# Maximum atomic spin moment, gap between filled and empty levels and change in volume per atom of point defects in crystals that contain silicon

Listed are 10 point defects in crystals that contain silicon and their maximum atomic spin moment, gap between filled and empty levels and change in volume per atom. The calculations used r2SCAN and were carried out in the unnamed code.

| crystal | crystal structure | defect | max. spin moment of an atom (μB) | gap between filled and empty levels (eV) | change in volume (%) |
|---|---|---|---|---|---|
| Si5GeN8 | I-4 | 10% Al | 0.1 | 0.000 | 1.5 |
| ZnAg2SiTe4 | I-4 | 12.5% Sb | 0.1 | 0.079 | 1.3 |
| Si | Cmcm | Ir-doped, cell of 60 atoms | 0.1 | 0.190 | -0.2 |
| SnSiO4 | C222_1 | Bi-doped, cell of 24 atoms | 0.3 | 0.845 | 3.2 |
| Si3GeO8 | C2 | B-doped, cell of 48 atoms | 0.3 | 0.321 | -3.1 |
| La2Si2O7 | P2_1/m | 12.5% Bi | 0.3 | 1.144 | 1.7 |
| Si2GeO6 | C2 | Bi-doped, cell of 36 atoms | 0.3 | 0.850 | 6.9 |
| SiC | wurtzite | 4.17% Au | 0.4 | 0.540 | 1.9 |
| SiO2 | rutile | Ir-doped, cell of 48 atoms | 0.5 | 0.480 | 2.4 |
| Si3N4 | P6_3/m | Mn-doped, cell of 42 atoms | 2.4 | 0.452 | 1.0 |

The change in volume per atom mostly follows the gap between filled and empty levels. A larger gap between filled and empty levels usually comes with a larger change in volume per atom. Not every crystal fits. B-doped Si3GeO8 has the larger gap between filled and empty levels (0.321 eV, against 0.000 eV for Si5GeN8 with 10% Al) but the smaller change in volume per atom (-3.1 %, against 1.5 %).